# The band gap and effective electron mass of crystals that contain oxygen as calculated

For 9 crystals that contain oxygen, the following table gives the band gap and effective electron mass. These values come from calculations with r2SCAN+rVV10, carried out in VASP. The structures used here were not relaxed with the same method but had been relaxed beforehand with PBE+D3(BJ). While the other values are calculated, the mean atomic mass simply follows from the chemical formula of each crystal.

| crystal | structure | band gap (eV) | electron mass (mₑ) | mean atomic mass (u) |
|---|---|---|---|---|
| CdSn5O6 | Cm | 0.535 | 0.4 | 66.8 |
| TaVMo2O11 | R3m | 1.546 | 0.9 | 40.0 |
| AgSbO2 | P4mm | 0.810 | 0.5 | 65.4 |
| Tl2O | R-3m | 0.651 | 0.2 | 141.6 |
| Zn2SO4 | P2/c | 2.896 | 0.4 | 32.4 |
| MgSn3O4 | Pmm2 | 0.552 | 0.4 | 55.6 |
| KNbSb2O6 | P4mm | 0.988 | 0.6 | 47.2 |
| TaVWMoO11 | R3m | 1.549 | 0.9 | 45.8 |
| TaVW2O11 | R3m | 1.556 | 0.9 | 51.7 |

A general trend links the two properties, in that a higher mean atomic mass usually comes with a smaller band gap. A counterexample is provided by TaVW2O11, whose mean atomic mass of 51.7 u is higher than the 40.0 u of TaVMo2O11, while its band gap (1.556 eV) is nevertheless larger than the 1.546 eV of TaVMo2O11. Zn2SO4 stands out with a band gap of 2.896 eV, the largest in the table, while the band gap of CdSn5O6, at 0.535 eV, is the smallest.